**Computed maximum atomic spin moments, crystals of space group P4/nmm**

For 17 crystals of space group P4/nmm, the table gives the maximum atomic spin moments as calculated with r2SCAN in VASP 6.6.1. We relax the crystal structures with PBE+U before these calculations. The column for mean atomic mass comes from the formula alone.

```
crystal    mean atomic mass (u)  max. spin moment of an atom (μB)
Ca2NiO3F                  29.41                               0.9
Na2VSiO5                  22.78                               1.0
CdNi2GeO5                 42.49                               1.7
LiNiOF                    25.16                               1.7
Sr2VO3F                   41.88                               1.8
LiVPd2O4                  41.84                               1.9
NaLaCrO4                  39.70                               2.0
CrAg2SiO5                 41.76                               2.6
CdCo2GeO5                 42.54                               2.7
KLaMnO4                   42.42                               2.8
CrCu2GeO5                 36.86                               2.8
CrCu2SiO5                 31.91                               2.8
Mg2CrGeO5                 28.14                               3.6
Li2VMnO5                  22.20                               3.7
Ca2FeO3F                  29.00                               3.9
BaLuMn2O5                 55.80                               4.2
BaYMn2O5                  46.23                               4.2
```

For the 4 crystals that contain manganese, the mean maximum atomic spin moment is 3.7 μB. For all others it is 2.3 μB. We find no clear link between maximum atomic spin moment and mean atomic mass in these data.